## Effective hole mass and effective electron mass, computed for crystals that contain silver

For 10 crystals that contain silver, this entry gives effective hole mass and effective electron mass as obtained from TASK calculations in GPAW. The geometries used here come from an earlier relaxation with r2SCAN. Unlike the other columns, the mean atomic mass requires no calculation beyond the formula.

```json
[
  {"crystal": "Cs2AgBiBr6", "structure": "Fm-3m", "mean atomic mass (u)": 106.21, "hole mass (mₑ)": 0.40, "electron mass (mₑ)": 0.31},
  {"crystal": "CdCuAgSnSe4", "structure": "I-4", "mean atomic mass (u)": 89.80, "hole mass (mₑ)": 0.21, "electron mass (mₑ)": 0.07},
  {"crystal": "Ag6AsPSe8", "structure": "Pm", "mean atomic mass (u)": 86.56, "hole mass (mₑ)": 1.28, "electron mass (mₑ)": 0.27},
  {"crystal": "MgAg2SnSe4", "structure": "I-42m", "mean atomic mass (u)": 84.33, "hole mass (mₑ)": 0.41, "electron mass (mₑ)": 0.20},
  {"crystal": "GaAgSiSe4", "structure": "I-4", "mean atomic mass (u)": 74.51, "hole mass (mₑ)": 1.61, "electron mass (mₑ)": 0.28},
  {"crystal": "AlAgSiSe4", "structure": "I-4", "mean atomic mass (u)": 68.40, "hole mass (mₑ)": 0.98, "electron mass (mₑ)": 0.29},
  {"crystal": "MgAg2SnS4", "structure": "I-42m", "mean atomic mass (u)": 60.87, "hole mass (mₑ)": 0.64, "electron mass (mₑ)": 0.32},
  {"crystal": "Mg2InAgS4", "structure": "I-42m", "mean atomic mass (u)": 49.94, "hole mass (mₑ)": 0.79, "electron mass (mₑ)": 0.32},
  {"crystal": "AgNbO3", "structure": "R-3", "mean atomic mass (u)": 49.75, "hole mass (mₑ)": 2.33, "electron mass (mₑ)": 1.67},
  {"crystal": "LiScAg2Cl6", "structure": "Fm-3m", "mean atomic mass (u)": 48.03, "hole mass (mₑ)": 1.39, "electron mass (mₑ)": 0.49}
]
```

A larger effective electron mass goes, on the whole, with a lower mean atomic mass. Against the trend, Cs2AgBiBr6 combines a larger effective electron mass than MgAg2SnSe4 (0.31 mₑ versus 0.20 mₑ) with a higher mean atomic mass (106.21 u versus 84.33 u). Among the 5 crystals that contain selenium, the effective electron mass averages 0.22 mₑ. The remaining crystals average 0.62 mₑ.